# Films with (111) faces, with mean nearest-neighbour distance and surface energy

This table holds calculated mean nearest-neighbour distance and surface energy for 11 films with (111) faces. The method is EAM, and the program is LAMMPS 22 Jul 2025.

| crystal | crystal structure | film | mean nearest-neighbour distance (Å) | surface energy (J/m²) |
|---|---|---|---|---|
| Fe(111) | bcc | 8.9 Å | 2.45 | 1.999 |
| Co3W(111) | Cu3Au type | 8.3 Å | 2.47 | 1.694 |
| Ni(111) | fcc | 4.0 Å | 2.47 | 1.436 |
| Cu(111) | fcc | 22.7 Å | 2.55 | 1.181 |
| Au(111) | bcc | 9.4 Å | 2.67 | 0.992 |
| Pt(111) | fcc | 9.2 Å | 2.68 | 1.441 |
| Ta(111) | bcc | 6.6 Å | 2.70 | 2.498 |
| Ru(111) | fcc | 8.8 Å | 2.70 | 2.675 |
| Pd(111) | fcc | 15.7 Å | 2.72 | 1.215 |
| Nb(111) | bcc | 13.2 Å | 2.73 | 2.473 |
| Al(111) | fcc | 9.3 Å | 2.86 | 0.870 |

Between the surface energy and the mean nearest-neighbour distance there is no clear pattern here. The mean nearest-neighbour distance ranges from 2.45 Å for Fe(111) up to 2.86 Å for Al(111).